The lattice parameter c, density, formation energy and volume per atom of crystals of the WC type

This table collects 12 crystals of the WC type together with their lattice parameter c, density, formation energy and volume per atom. The values come from calculations with PET-OMat-S, run in UPET.

| crystal | c (Å) | density (g/cm³) | formation energy (eV/atom) | volume per atom (Å³) |
|---|---|---|---|---|
| LiMg | 4.99 | 1.23 | -0.04 | 21.123 |
| AgPt | 4.79 | 15.31 | -0.05 | 16.433 |
| TiAl | 4.63 | 3.74 | -0.26 | 16.620 |
| CoAg | 4.58 | 9.52 | 0.44 | 14.551 |
| ZrCu | 4.47 | 7.15 | 0.14 | 17.971 |
| CoPt | 4.26 | 15.54 | -0.03 | 13.570 |
| CoPd | 4.25 | 10.27 | 0.10 | 13.368 |
| CoNi | 4.05 | 9.04 | 0.00 | 10.799 |
| WGe | 3.78 | 13.37 | 0.24 | 15.931 |
| MoN | 2.86 | 8.98 | -0.40 | 10.170 |
| MoC | 2.82 | 8.62 | -0.21 | 10.394 |
| AlN | 2.58 | 3.81 | -0.69 | 8.929 |

The lattice parameter c runs from 2.58 Å for AlN up to 4.99 Å for LiMg. As a general tendency, the lattice parameter c is larger where the volume per atom is larger. The trend is not followed by ZrCu and AgPt. The volume per atom of ZrCu is larger (17.971 Å³, against 16.433 Å³ for AgPt), while the lattice parameter c of ZrCu, at 4.47 Å, is smaller than the 4.79 Å of AgPt. In the series CoNi 4.05 Å, CoPd 4.25 Å, CoPt 4.26 Å, one element moves down its group step by step, and the lattice parameter c increases with each step.